This table lists the substitution energy, maximum gap near the Fermi level and maximum atomic spin moment of 9 point defects in crystals that contain nickel, calculated with r2SCAN in VASP 6.6.1.

\begin{tabular}{lrrrrr}
\hline
crystal & crystal structure & defect & substitution energy (eV) & max. gap near the Fermi level (eV) & max. spin moment of an atom (μB) \\
\hline
BaNiO2 & Cmcm & Fe-doped, cell of 32 atoms & -0.016 & 0.36 & 2.5 \\
Ba6Ni5O15 & R32 & Co-doped, cell of 26 atoms & -0.448 & 0.61 & 1.7 \\
Rb4Ni3Pd3S8 & C2 & Cr-doped, cell of 36 atoms & -0.494 & 0.71 & 3.6 \\
GeNi2O4 & spinel & H-doped, cell of 28 atoms & 3.881 & 1.04 & 1.7 \\
NiMoO4 & P2/c & Fe-doped, cell of 24 atoms & -0.460 & 1.15 & 3.8 \\
MnNiF6 & R-3 & Mg-doped, cell of 32 atoms & 1.059 & 1.38 & 2.9 \\
TiNiO3 & R-3 & Ga-doped, cell of 40 atoms & -0.699 & 2.02 & 1.6 \\
Sr2NiWO6 & I4/m & Zn-doped, cell of 40 atoms & -0.709 & 2.28 & 1.7 \\
KNiF3 & cubic perovskite & Tl-doped, cell of 30 atoms & 2.512 & 3.05 & 1.7 \\
\hline
\end{tabular}

These data do not suggest a clear dependence of the maximum gap near the Fermi level on the substitution energy. Of the crystals listed, H-doped GeNi2O4 has the highest substitution energy (3.881 eV) and Zn-doped Sr2NiWO6 the lowest (-0.709 eV). Only neutral defects are included, and the energies assume that atoms are exchanged with the pure elements.